## On the Debye temperature, maximum zone-centre phonon frequency without LO shift and Young's modulus of crystals that contain sulfur

The table lists Debye temperature, maximum zone-centre phonon frequency without LO shift and Young's modulus for 14 crystals that contain sulfur, calculated with PET-OMat-S in UPET 0.3.1.

| crystal | elastic Debye temperature (K) | max. phonon at Γ, no LO shift (cm⁻¹) | Young's modulus (GPa) |
|---|---|---|---|
| YS2 (C2/m) | 328.04 | 487.4 | 75.9 |
| Li2VS2 (P-4m2) | 322.90 | 409.8 | 40.0 |
| Ga2SiS (I-42d) | 374.24 | 398.6 | 93.8 |
| ScCuTeS (Pmm2) | 247.01 | 377.4 | 55.0 |
| MnAlSbS (R3m) | 263.67 | 373.8 | 54.4 |
| HfZnCu2S4 (I-4) | 250.92 | 363.8 | 58.3 |
| Zn4Hg2SeS5 (P3m1) | 238.43 | 321.6 | 59.7 |
| Zn3Cd3SeS5 (P3m1) | 259.98 | 318.0 | 60.7 |
| Zn2Cd2SeS3 (P3m1) | 253.55 | 315.0 | 58.5 |
| ZnS (zinc blende) | 352.95 | 259.6 | 86.6 |
| Zn2Cd2TeSeS2 (Amm2) | 228.55 | 253.3 | 54.2 |
| Hg5TeSeS3 (R3m) | 147.55 | 253.2 | 36.8 |
| Hg3SeS2 (I-4m2) | 162.83 | 236.9 | 43.1 |
| SnPb2S3 (P-3m1) | 223.69 | 222.6 | 68.5 |

A higher Debye temperature mostly goes with a higher maximum zone-centre phonon frequency without LO shift. An exception: ZnS has the higher Debye temperature (352.95 K against 247.01 K for ScCuTeS) but a lower maximum zone-centre phonon frequency without LO shift (259.6 cm⁻¹ against 377.4 cm⁻¹). Averaged over the 6 crystals that contain selenium, the maximum zone-centre phonon frequency without LO shift is 283.0 cm⁻¹. For the rest it is 361.6 cm⁻¹. The maximum zone-centre phonon frequency without LO shift spans from 222.6 cm⁻¹ for SnPb2S3 to 487.4 cm⁻¹ for YS2.